This table gives calculated values of the mean nearest-neighbour distance and density for 7 crystals of space group P4/mmm, obtained with PW91 in SIESTA. The mean atomic mass is obtained from the formula alone and is not an outcome of the calculations.

\begin{tabular}{lrrr}
\hline
crystal & mean atomic mass (u) & mean nearest-neighbour distance (Å) & density (g/cm³) \\
\hline
Ca2LiInO4 & 33.2 & 2.16 & 4.06 \\
Ca2LiBiO4 & 45.0 & 2.26 & 4.96 \\
Al2Mo & 50.0 & 2.68 & 4.27 \\
MgHf2IN3 & 78.6 & 2.31 & 8.53 \\
Nb2Cu & 83.1 & 2.61 & 7.60 \\
TiMo5 & 87.9 & 2.73 & 9.20 \\
PtRh & 149.0 & 2.76 & 16.63 \\
\hline
\end{tabular}

PtRh has the largest mean nearest-neighbour distance in the table (2.76 Å). The smallest mean nearest-neighbour distance is found for Ca2LiInO4 (2.16 Å). With some exceptions, the crystals with higher mean atomic masses are also those with larger mean nearest-neighbour distances. Compare MgHf2IN3 (mean atomic mass 78.6 u, mean nearest-neighbour distance 2.31 Å) with Al2Mo (mean atomic mass 50.0 u, mean nearest-neighbour distance 2.68 Å). The mean atomic mass is higher for MgHf2IN3, but the mean nearest-neighbour distance is smaller, contrary to the tendency.